Crystals of space group C2/c: calculated formation energy and maximum atomic spin moment

For 7 crystals of space group C2/c, the table shows the formation energy and maximum atomic spin moment. These were obtained from PBE calculations in VASP 6.6.1.

| crystal | formation energy (eV/atom) | max. spin moment of an atom (μB) |
|---|---|---|
| VMn2Si12 | −0.02 | 0.6 |
| YNi2B2 | −0.57 | 0.0 |
| Sr3Ni2As4 | −0.59 | 0.0 |
| TiMn2P12 | −0.42 | 0.3 |
| Mn5SiP3 | −0.24 | 2.3 |
| Ca2GaCo2 | −0.11 | 0.8 |
| BaAl2Fe2 | 0.04 | 2.0 |

As a tendency, the formation energy is higher in crystals whose maximum atomic spin moment is larger. This does not hold for every pair. The tendency fails for Mn5SiP3 and VMn2Si12. Of the two, Mn5SiP3 has the larger maximum atomic spin moment, with 2.3 μB against 0.6 μB. But the formation energy of Mn5SiP3 is lower: −0.24 eV/atom against −0.02 eV/atom. At the top of the range in formation energy stands BaAl2Fe2, with 0.04 eV/atom. At the bottom stands Sr3Ni2As4, with −0.59 eV/atom.